Worked example with crystals that contain cobalt and their density of states at the Fermi level and maximum atomic spin moment

For this exercise we took 6 crystals that contain cobalt and calculated their density of states at the Fermi level and maximum atomic spin moment with LDA, using VASP. The results are in the table. The structures used here came from an earlier relaxation with PBE. The mean atomic mass depended only on the formula, so it was not part of the calculated results.

\begin{tabular}{lrrrr}
\hline
crystal & structure & DOS at the Fermi level (states/eV per atom) & mean atomic mass (u) & max. spin moment of an atom (μB) \\
\hline
FeCoPd2 & P4/mmm & 1.005 & 81.90 & 2.954 \\
FeCoPt2 & P4/mmm & 0.860 & 126.23 & 2.929 \\
FeCoNi2 & P4/mmm & 0.926 & 58.04 & 2.662 \\
Fe2Co2Ni & I4mm & 0.868 & 57.65 & 2.351 \\
BaCo2As2 & I4/mmm & 0.794 & 81.01 & 0.434 \\
Al2CoIr & P2\_1 & 0.546 & 76.28 & 0.000 \\
\hline
\end{tabular}

When we sorted the crystals by density of states at the Fermi level, the maximum atomic spin moment mostly rose along with it: where the density of states at the Fermi level was higher, the maximum atomic spin moment was usually larger too. The trend did not hold for every pair. FeCoNi2 had the higher density of states at the Fermi level (0.926 states/eV per atom against 0.860 states/eV per atom), yet its maximum atomic spin moment (2.662 μB) was smaller than that of FeCoPt2 (2.929 μB).

The largest maximum atomic spin moment in the table belonged to FeCoPd2, with 2.954 μB, and the smallest to Al2CoIr, with 0.000 μB. For the series FeCoNi2 2.662 μB, FeCoPd2 2.954 μB, FeCoPt2 2.929 μB, we replaced one element by the next one down its group. The maximum atomic spin moment changed direction along the way.